Calculations with r2SCAN+rVV10 in the unnamed plane-wave code give the volume per atom and density for the 10 crystals that contain carbon in the table below. The mean atomic mass column is read off the formula of each crystal and was not calculated.

```
crystal                mean atomic mass (u)  volume per atom (Å³)  density (g/cm³)
BeC2 (rutile)                         11.01                  9.61            1.902
H8Se3C16 (P2_12_12_1)                 16.19                 11.61            2.316
TiC (rock salt)                       29.94                 10.08            4.930
GeSiC2 (P-6m2)                        31.18                 15.08            3.433
Ti2CCl2 (P-3m1)                       35.73                 15.40            3.851
Ti3AlC (Pm-3m)                        36.52                 14.39            4.213
SiGe2C (P-6m2)                        46.34                 22.18            3.469
ZrNb2CN2 (Imm2)                       52.84                 11.35            7.730
ZrTaC2 (R-3m)                         74.05                 11.92           10.314
Pb3C (Pm)                            158.40                 28.56            9.211
```

In most of the table, the density grows with the mean atomic mass, so that a higher mean atomic mass tends to come with a higher density. SiGe2C and TiC go against this. Although SiGe2C has the higher mean atomic mass of the two (46.34 u and 29.94 u), its density of 3.469 g/cm³ is lower than the 4.930 g/cm³ of TiC. Density is mean atomic mass over volume per atom. In SiGe2C the atoms are heavier than in TiC, but they are also spread out more, 22.18 Å³ versus 10.08 Å³ per atom, and that is what makes SiGe2C the less dense crystal. The density is highest for ZrTaC2, at 10.314 g/cm³, and lowest for BeC2, at 1.902 g/cm³.